## Table of mean nearest-neighbour distance, density of states near the Fermi level and density for crystals that contain niobium

For 12 crystals that contain niobium the mean nearest-neighbour distance, density of states near the Fermi level and density were computed with PBE, using the unnamed code, and the results are listed below.

```
crystal    structure  mean nearest-neighbour distance (Å)  DOS within 0.2 eV of the Fermi level (states/eV per atom)  density (g/cm³)
TaNb3C3          R3m                               2.2003                                                      0.350              9.4
Ta5NbN3           Cm                               2.1566                                                      0.355             14.2
Ta2NbCN2          Pm                               2.0978                                                      0.226             11.6
NbSi2           Fddd                               2.5577                                                      0.323              5.6
Nb2W           P-3m1                               2.8185                                                      0.950             11.8
Zr2Nb4C3        C2/m                               2.2111                                                      0.670              7.2
NbN         wurtzite                               1.9842                                                      0.297              6.7
TiNbGe4         Amm2                               2.6509                                                      0.566              7.2
Nb2MnFe       P4/mmm                               2.6525                                                      0.788              8.6
NbZn3     Cu3Au type                               2.7843                                                      0.360              7.9
HfNbW2C3         R3m                               2.1706                                                      0.247             13.0
Ta2NbC3        P-3m1                               2.2317                                                      0.312             12.1
```

The mean nearest-neighbour distance is largest for Nb2W, with 2.8185 Å, and smallest for NbN, with 1.9842 Å. Crystals with a larger mean nearest-neighbour distance tend to have a higher density of states near the Fermi level as well, though this is a tendency rather than a strict rule. An example that does not fit is Ta2NbC3 against Ta5NbN3: 2.2317 Å against 2.1566 Å in mean nearest-neighbour distance, but 0.312 states/eV per atom against 0.355 states/eV per atom in density of states near the Fermi level, so the density of states near the Fermi level of Ta2NbC3 is lower. Another exception shows up when NbSi2 is compared with Zr2Nb4C3. The mean nearest-neighbour distance of NbSi2 is larger, 2.5577 Å against 2.2111 Å, yet its density of states near the Fermi level is lower: 0.323 states/eV per atom for NbSi2 and 0.670 states/eV per atom for Zr2Nb4C3. Zr2Nb4C3 and Ta2NbC3 almost match in mean nearest-neighbour distance (2.2111 Å, 2.2317 Å), and still the density of states near the Fermi level separates them clearly (0.670 states/eV per atom, 0.312 states/eV per atom). Keep in mind that volumes from PBE tend to be slightly larger than measured, which makes the densities slightly too low.